Transverse speed of sound and density calculated for crystals of three elements

For this part of the report, 7 crystals of three elements were calculated with PET-OMat-S+D3(BJ) in UPET 0.3.1, and their transverse speed of sound and density are given in the table.

| crystal | structure | transverse speed of sound (km/s) | density (g/cm³) |
|---|---|---|---|
| Zn3HgSe4 | Cm | 1.90 | 6.092 |
| Bi5As3Te6 | Pm | 1.53 | 7.908 |
| Hg2SeS | Cc | 1.30 | 7.671 |
| Hf2GeN4 | Imma | 3.19 | 9.406 |
| Cs5Sr2Sb3 | I4/mmm | 1.43 | 4.189 |
| K8SeS3 | Pm-3m | 2.08 | 1.990 |
| Zn2TeS | P3m1 | 2.10 | 5.079 |

Of all the crystals in the table, Hf2GeN4 had the highest density (9.406 g/cm³), and K8SeS3 had the lowest density (1.990 g/cm³). Sorting the crystals by density did not bring them into any recognisable order of transverse speed of sound.